Calculated distance to the site's neighbours and change in volume per atom of point defects in crystals that contain tin

The table below lists the calculated distance to the site's neighbours and change in volume per atom of 18 point defects in crystals that contain tin. All values were obtained with GFN1-xTB in tblite 0.8.0.

```
crystal    crystal structure                                                              defect  mean distance to neighbours (Å)  change in volume (%)
Si5Sn                  I-4m2                                          Bi-doped, cell of 30 atoms                           2.6712                   0.5
SiGe3Sn2                P3m1                                          Bi-doped, cell of 36 atoms                           2.7233                   0.4
Si5Ge6Sn                P31m                                           P-doped, cell of 36 atoms                           2.4478                  -0.9
SiGe4Sn3               P-43m                                           B-doped, cell of 32 atoms                           2.1761                  -4.2
Si2GeSn                  R3m                                           B-doped, cell of 28 atoms                           2.2152                  -4.5
Si7Sn                     R3                                          Sb-doped, cell of 32 atoms                           2.7133                   0.0
Ge3Sn                    R3m                                                             4.76% P                           2.5138                  -0.2
Si2Sn                  I-4m2                                          Al-doped, cell of 30 atoms                           2.4306                  -2.1
Si4Ge5Sn                 R3m                                          Sb-doped, cell of 30 atoms                           2.6817                   1.0
Si4GeSn3                P3m1                                                            8.33% In                           2.6291                  -0.8
Sn                  P6_3/mmc                                          Sb-doped, cell of 36 atoms                           2.8159                  -0.1
Ge2Sn                  P-3m1                                           B-doped, cell of 24 atoms                           2.2755                  -3.7
Si3Sn                    R3m  As-doped, +3% biaxial strain in the (0001) plane, cell of 28 atoms                           2.5992                  -0.2
GeSn             zinc blende                                                            12.5% In                           2.6500                  -0.9
Ge5Sn7                  Pmm2                                                              20% As                           2.5700                  -1.0
Si3Ge5Sn2                 C2                                                             6.67% C                           2.1130                  -4.6
Ge5Sn                   P3m1                                          In-doped, cell of 24 atoms                           2.6728                  -1.4
Si3Ge3Sn2               P3m1                                                            16.7% As                           2.4590                   0.5
```

When the crystals are compared pairwise, the one with the larger distance to the site's neighbours mostly has the larger change in volume per atom too. Against this trend, In-doped Ge5Sn has a larger distance to the site's neighbours than Si3Ge3Sn2 with 16.7% As (2.6728 Å versus 2.4590 Å), and still the change in volume per atom of In-doped Ge5Sn is smaller: -1.4 % against 0.5 %. A similar distance to the site's neighbours does not imply a similar change in volume per atom here. For Sb-doped Si4Ge5Sn the distance to the site's neighbours is 2.6817 Å and the change in volume per atom 1.0 %, for In-doped Ge5Sn the distance to the site's neighbours is 2.6728 Å and the change in volume per atom -1.4 %.